The following data cover 14 crystals with the fluorite structure. For each, the table gives the minimum direct gap, lattice parameter a, maximum zone-centre phonon frequency without LO shift and electronic permittivity, calculated with PBEsol in Quantum ESPRESSO 7.5.

| crystal | minimum direct gap (eV) | a (Å) | max. phonon at Γ, no LO shift (cm⁻¹) | electronic relative permittivity |
|---|---|---|---|---|
| MgF2 | 6.909 | 4.94 | 392.2 | 2.16 |
| BaCl2 | 5.501 | 7.24 | 164.0 | 3.03 |
| SrH2 | 2.601 | 5.79 | 856.5 | 3.81 |
| SnF2 | 3.338 | 5.80 | 228.5 | 3.86 |
| BaF2 | 6.878 | 6.15 | 242.6 | 2.40 |
| BaH2 | 1.745 | 6.25 | 759.5 | 3.96 |
| TiO2 | 1.815 | 4.78 | 579.5 | 9.93 |
| SrBr2 | 4.342 | 7.30 | 113.3 | 3.43 |
| CaCl2 | 4.703 | 6.62 | 194.0 | 3.22 |
| BeF2 | 7.498 | 4.52 | 473.5 | 2.56 |
| CaF2 | 7.504 | 5.42 | 319.5 | 2.32 |
| SrCl2 | 5.345 | 6.91 | 180.3 | 3.02 |
| ZrO2 | 3.766 | 5.06 | 567.2 | 5.84 |
| SrF2 | 6.993 | 5.76 | 280.9 | 2.28 |

As a rule, crystals with a higher maximum zone-centre phonon frequency without LO shift have a smaller lattice parameter a, though the tendency is not strict. One exception is BaH2. Its maximum zone-centre phonon frequency without LO shift is higher than that of CaF2 (759.5 cm⁻¹ against 319.5 cm⁻¹), yet its lattice parameter a is larger (6.25 Å against 5.42 Å). Of the crystals listed, 3 contain chlorine. Their mean lattice parameter a is 6.92 Å, while that of the others is 5.62 Å. Among these crystals the lattice parameter a is largest for SrBr2 and smallest for BeF2, with values of 7.30 Å and 4.52 Å.